Each row is one of 11 crystals of space group Pmmm, with its calculated lattice parameter b, longitudinal speed of sound, density and Poisson's ratio. The method was rigid-ion Morse, and the program was LAMMPS.

| crystal | b (Å) | longitudinal speed of sound (km/s) | density (g/cm³) | Poisson's ratio |
|---|---|---|---|---|
| SiGeSn2O8 | 6.37 | 8.1 | 6.190 | 0.2951 |
| Zr3GeO8 | 6.70 | 8.7 | 5.455 | 0.3180 |
| Ti2SiSnO8 | 6.42 | 8.8 | 4.970 | 0.3016 |
| ZrGeO4 | 6.54 | 8.8 | 5.606 | 0.3042 |
| BaSrTiSnO6 | 5.68 | 6.7 | 6.187 | 0.2609 |
| BaSrZrSnO6 | 5.85 | 6.9 | 6.222 | 0.2599 |
| GeSnO4 | 6.48 | 8.0 | 6.611 | 0.2736 |
| ZrSiGeSnO8 | 6.38 | 8.6 | 5.685 | 0.3078 |
| Si3SnO8 | 6.13 | 9.6 | 4.968 | 0.3037 |
| BaSrZrTiO6 | 5.70 | 7.3 | 5.663 | 0.2663 |
| TiSiO4 | 6.23 | 10.3 | 4.124 | 0.2915 |

Crystals with a higher density tend to have a lower longitudinal speed of sound. One exception is GeSnO4. Its density is higher than that of BaSrTiSnO6, 6.611 g/cm³ against 6.187 g/cm³. Yet its longitudinal speed of sound is higher, 8.0 km/s against 6.7 km/s. The mean density is 5.187 g/cm³ for the 5 crystals that contain silicon, and 5.957 g/cm³ for the rest. GeSnO4 has the highest density in the table, 6.611 g/cm³. TiSiO4 has the lowest density, 4.124 g/cm³.